Calculated mean nearest-neighbour distance and energy above the bulk of sheets that contain selenium

Calculations with LDA in Quantum ESPRESSO gave the mean nearest-neighbour distance and energy above the bulk of 8 sheets that contain selenium. The table shows the results.

```
crystal          form  mean nearest-neighbour distance (Å)  energy above the bulk (J/m²)
NbSe2        2 layers                               2.5691                           0.4
TiNbSe   single layer                               2.6205                           0.4
WSe2     single layer                               2.5193                           0.2
PtSeS    single layer                               2.4118                           0.4
MoSeS        3 layers                               2.4225                           0.3
ZrSeS    single layer                               2.5704                           0.2
MoSe2    single layer                               2.5003                           0.2
Al2TeSe  single layer                               2.5278                           0.1
```

There is no clear trend between the energy above the bulk and the mean nearest-neighbour distance among these crystals. In this table, the mean nearest-neighbour distance of TiNbSe is the largest, at 2.6205 Å. That of PtSeS is the smallest, at 2.4118 Å.